## Density of states near the Fermi level and work function of films that contain tantalum, calculated values

Below are 10 films that contain tantalum with their density of states near the Fermi level and work function. The values were calculated with HISS, using the unnamed plane-wave code. Before these calculations, the structures were relaxed with PBEsol, a different method.

| crystal | film | DOS within 0.2 eV of the Fermi level (states/eV per atom) | work function (eV) |
|---|---|---|---|
| TaNbIr2(101) | 9 Å, Ta at the surface | 0.6 | 4.9 |
| Ta3WMo(100) | 7 Å, Mo at the surface | 0.6 | 4.2 |
| Ta4W(100) | 7 Å, Ta at the surface | 0.7 | 4.2 |
| Ta3VW(100) | 7 Å, V at the surface | 0.8 | 4.1 |
| Ta3NbW(100) | 7 Å, Nb at the surface | 0.7 | 4.0 |
| Ta6Al7(10-11) | 13 Å, Al at the surface | 0.5 | 4.0 |
| Ta18Al19Ga2(10-11) | 13 Å, Ga at the surface | 0.4 | 4.0 |
| Ta18Al19Si2(10-11) | 13 Å, Si at the surface | 0.4 | 3.9 |
| Ta18Al19Ge2(10-11) | 13 Å, Ge at the surface | 0.4 | 3.9 |
| Ta2V7(111) | 8 Å, Ta at the surface | 1.1 | 3.1 |

For the 4 crystals that contain aluminium, the density of states near the Fermi level averages 0.4 states/eV per atom. The remaining crystals average 0.8 states/eV per atom. The work function does not follow the density of states near the Fermi level in any clear way in this set.